# Mean nearest-neighbour distance, formation energy, minimum direct gap and effective electron mass of crystals that contain caesium, calculated values

Using CP2K at the PBE level, I obtained the mean nearest-neighbour distance, formation energy, minimum direct gap and effective electron mass of 6 crystals that contain caesium, as listed below.

```
crystal            mean nearest-neighbour distance (Å)  formation energy (eV/atom)  minimum direct gap (eV)  electron mass (mₑ)
Cs2HfWCl6 (P-3m1)                                2.766                     −1.3487                     0.59                0.12
CsYSn2O6 (I-42m)                                 2.235                     −1.7341                     0.48                0.22
CsAu3SbCl (P3m1)                                 2.793                     −0.3161                     0.89                0.22
Cs2BrCl (P4mm)                                   3.739                     −1.9369                     4.33                0.34
Cs4SnO4 (C2/c)                                   2.427                     −1.3445                     2.32                0.52
CsRbSnCl6 (F-43m)                                2.774                     −1.5120                     2.46                0.63
```

In most cases, the crystal with the larger minimum direct gap also has the larger mean nearest-neighbour distance. The tendency does not hold for Cs4SnO4 and Cs2HfWCl6: although the minimum direct gap of Cs4SnO4 (2.32 eV) is larger than that of Cs2HfWCl6 (0.59 eV), the mean nearest-neighbour distance of Cs4SnO4 (2.427 Å) is smaller than that of Cs2HfWCl6 (2.766 Å). Among these crystals, the mean nearest-neighbour distance of Cs2BrCl is largest, at 3.739 Å, while that of CsYSn2O6 is smallest, at 2.235 Å.